The table below gives the calculated work function, density of states near the Fermi level and surface energy of 9 films with (100) faces, obtained with r2SCAN in VASP 6.6.1.

\begin{tabular}{lrrrrr}
\hline
crystal & crystal structure & film & work function (eV) & DOS within 0.2 eV of the Fermi level (states/eV per atom) & surface energy (J/m²) \\
\hline
VO2(100) & P4\_2/mnm & 4.5 Å & 5.8 & 0.357 & 0.9 \\
TiAu4(100) & I4/m & 6.5 Å & 5.0 & 0.680 & 1.6 \\
NiAs2(100) & Pnnm & 7.1 Å & 4.9 & 0.467 & 1.4 \\
Pd8Mo(100) & I4/mmm & 8.2 Å & 4.9 & 1.154 & 1.9 \\
Nb7Ru(100) & I4/mmm & 9.1 Å & 4.5 & 0.943 & 2.4 \\
NbAl3(100) & I4/mmm & 3.8 Å & 4.2 & 0.855 & 2.2 \\
ThOsSi3(100) & I4mm & 8.4 Å & 4.1 & 0.493 & 1.6 \\
LaNi2Ge2(100) & I4/mmm & 4.2 Å & 3.9 & 0.800 & 1.3 \\
Sr2Cu3O5(100) & Cmmm & 5.8 Å & 3.9 & 0.286 & 1.0 \\
\hline
\end{tabular}

- The surface energy generally follows the density of states near the Fermi level: where one is higher, the other is usually higher.
- One exception is LaNi2Ge2(100), whose density of states near the Fermi level of 0.800 states/eV per atom is higher than the 0.493 states/eV per atom of ThOsSi3(100), whilst its surface energy, 1.3 J/m², is lower than 1.6 J/m².
- Of these crystals, Nb7Ru(100) has the highest surface energy, at 2.4 J/m², whilst VO2(100) has the lowest surface energy, at 0.9 J/m².